## Calculated defect formation energy and gap between filled and empty levels: point defects in crystals that contain cadmium

The table below lists the defect formation energy and gap between filled and empty levels of 15 point defects in crystals that contain cadmium, calculated with PBE in GPAW.

\begin{tabular}{lrrrr}
\hline
crystal & crystal structure & defect & defect formation energy (eV) & gap between filled and empty levels (eV) \\
\hline
ZnCdSn2O6 & R3 & Zn-on-Cd antisite, cell of 40 atoms & -0.2 & 1.1 \\
Cd3TeSeS & Imm2 & S-on-Se antisite, cell of 30 atoms & 0.0 & 0.4 \\
Mg3Cd3SeS5 & P3m1 & Se-on-S antisite (site 2 of 5), cell of 36 atoms & 0.2 & 1.5 \\
Mg3CdTe4 & P-43m & Te interstitial, cell of 33 atoms & 1.4 & 1.5 \\
Cd2TeSe & R3m & Te vacancy, −1.2\% biaxial strain in the (0001) plane, cell of 27 atoms & 1.9 & 0.9 \\
Zn2Cd2TeS3 & Pmm2 & Cd vacancy (next to 2 S and 2 Te), cell of 31 atoms & 1.9 & 0.4 \\
Cd5HgTe3S3 & Pm & Cd vacancy (site 2 of 5), cell of 23 atoms & 2.2 & 0.3 \\
Zn2CdTe3 & Cm & Cd vacancy (site 2 of 2), cell of 35 atoms & 2.3 & 0.0 \\
Cd5Te3Se2 & Cm & Te vacancy (site 2 of 3), cell of 29 atoms & 2.4 & 0.9 \\
Mg2Zn2CdO5 & R3m & Zn interstitial, cell of 31 atoms & 2.5 & 0.5 \\
Cd5TeSe4 & R3m & Se vacancy (site 4 of 4), cell of 29 atoms & 2.7 & 0.2 \\
Cd4TeSe3 & P3m1 & Se vacancy (site 1 of 3), cell of 31 atoms & 2.8 & 0.6 \\
Zn3CdSe2S2 & P3m1 & Zn vacancy (next to 4 Se), cell of 31 atoms & 3.2 & 0.0 \\
ZnCdSeS & P3m1 & Cd vacancy (next to 3 S and 1 Se), cell of 31 atoms & 3.5 & 0.0 \\
In2CdO4 & spinel & O vacancy, cell of 27 atoms & 3.5 & 0.1 \\
\hline
\end{tabular}

If you split the table into the 3 crystals that contain magnesium and the rest, the mean gap between filled and empty levels is 1.2 eV for the first group and 0.4 eV for the second. In most cases, the crystals whose gap between filled and empty levels is larger are those whose defect formation energy is lower. Not every pair fits. Take the Te vacancy in Cd5Te3Se2 (gap between filled and empty levels 0.9 eV, defect formation energy 2.4 eV) and the S-on-Se antisite in Cd3TeSeS (gap between filled and empty levels 0.4 eV, defect formation energy 0.0 eV): the Te vacancy in Cd5Te3Se2 has the larger gap between filled and empty levels, yet its defect formation energy is higher. The Se vacancy in Cd4TeSe3 is another exception. Its gap between filled and empty levels of 0.6 eV is larger than the value of 0.3 eV for the Cd vacancy in Cd5HgTe3S3, yet its defect formation energy, 2.8 eV, is higher than that of the Cd vacancy in Cd5HgTe3S3 (2.2 eV).